# Calculated shear modulus, longitudinal speed of sound and bulk modulus of crystals that contain titanium

Below are 7 crystals that contain titanium. The shear modulus, longitudinal speed of sound and bulk modulus in the table come from PBEsol calculations run in the unnamed plane-wave code.

| crystal | structure | shear modulus (GPa) | longitudinal speed of sound (km/s) | bulk modulus (GPa) |
|---|---|---|---|---|
| Ti2SiC | Pmc2_1 | 136.59 | 8.9 | 203.2 |
| TiNb2CN2 | I4/mmm | 165.57 | 8.4 | 295.4 |
| Ti2SiGeO8 | Immm | 132.85 | 9.4 | 240.1 |
| TiMoN2 | P312 | 223.70 | 9.2 | 335.1 |
| TiAlAg | I4mm | 62.47 | 5.7 | 122.5 |
| Ti4Al3Si5 | Cm | 100.20 | 8.2 | 128.6 |
| TiAlN2 | P-4m2 | 83.64 | 9.1 | 199.8 |

TiAlAg sits at the low end with a longitudinal speed of sound of 5.7 km/s, and Ti2SiGeO8 at the high end with 9.4 km/s. There is a tendency for the longitudinal speed of sound to be higher where the bulk modulus is higher. Compare TiNb2CN2 with TiAlN2: at 295.4 GPa against 199.8 GPa, the bulk modulus of TiNb2CN2 is higher, while its longitudinal speed of sound of 8.4 km/s is lower than the 9.1 km/s of TiAlN2. The 3 crystals that contain aluminium have a mean longitudinal speed of sound of 7.7 km/s, against 9.0 km/s for the rest.